We calculated the minimum direct gaps for 14 crystals that contain magnesium, using PBE in VASP, and collected the results in the table that follows. The starting point is a set of structures relaxed with r2SCAN, a different method from the one behind these results. We didn't calculate the mean atomic mass. You can read it off the chemical formula. These calculations don't tell us whether all of these crystals can actually be made, and some of them exist only on paper.

```
crystal,structure,minimum direct gap (eV),mean atomic mass (u)
MgCd2Te3,Cmc2_1,1.234,105
MgCd2Se3,Cmc2_1,1.224,81
MgZn8CdSe10,P3m1,0.991,72
MgCdSeS,P3m1,1.727,62
MgCd2S3,Cmc2_1,1.815,58
NaMgAlSe3,C2/c,1.292,52
MgSb2O6,P4_2/mnm,1.428,40
MgZn2O3,I4/mmm,2.731,34
MgZnO2,R-3m,2.291,30
NaMgAlS3,C2/c,2.207,28
MgTi2O5,Cmcm,2.813,25
Mg4ZnO5,C2/m,4.006,24
Mg6ZnO7,R-3m,3.568,23
NaMgAlO3,C2/c,2.673,20
```

On the whole, the larger the minimum direct gap, the lower the mean atomic mass, as a rule rather than without fail. An exception is MgCd2Te3: its minimum direct gap is larger than that of MgZn8CdSe10 (1.234 eV against 0.991 eV), yet its mean atomic mass is higher (105 u against 72 u). Of all the crystals here, the minimum direct gap is largest for Mg4ZnO5 (4.006 eV) and smallest for MgZn8CdSe10 (0.991 eV). Averaged over the 7 crystals that contain oxygen, the minimum direct gap is 2.787 eV. For the remaining ones it is 1.499 eV. In NaMgAlO3 2.673 eV, NaMgAlS3 2.207 eV, NaMgAlSe3 1.292 eV, one element steps down its group while the rest stay put, and each step lowers the minimum direct gap.